Results for point defects in crystals that contain strontium: defect formation energy and density of states near the Fermi level

The values of defect formation energy and density of states near the Fermi level shown here for 11 point defects in crystals that contain strontium were obtained from calculations with r2SCAN, run in the unnamed plane-wave code.

```
crystal	crystal structure	defect	defect formation energy (eV)	DOS within 0.4 eV of the Fermi level (states/eV per atom)
SrW4O12	Im-3m	W vacancy, cell of 33 atoms	13.268	0.333
SrPt3P	P4/nmm	Ar interstitial, cell of 31 atoms	4.864	0.315
Ba2SrSi6	P-1	Sr interstitial, cell of 37 atoms	3.981	0.331
SrGa2NiPt	P4/nmm	Sr interstitial, cell of 31 atoms	3.534	0.502
SrZrNi4P4	C2/m	P vacancy (site 1 of 2), cell of 29 atoms	2.345	0.415
Sr4AlMoO8	Cmmm	Al interstitial, cell of 29 atoms	1.407	0.086
SrCd2Sb2	P-3m1	H interstitial, cell of 46 atoms	1.375	0.086
SrGa2Au2	P4/nmm	Ga vacancy (5-fold site), cell of 29 atoms	1.143	0.419
SrNi2Ge	P6_3/mmc	Ni vacancy, cell of 31 atoms	0.539	0.572
Sr3Ir2O7	Ccce	H interstitial, cell of 49 atoms	0.192	0.442
SrCu2O3	Cmmm	Li interstitial, cell of 37 atoms	-1.305	0.303
```

Within this set, there is no evident tendency linking defect formation energy with density of states near the Fermi level. Among these crystals, the W vacancy in SrW4O12 has the highest defect formation energy, 13.268 eV, and the Li interstitial in SrCu2O3 has the lowest, -1.305 eV.

The energies listed are those of neutral defects, where atoms are exchanged with the pure elements.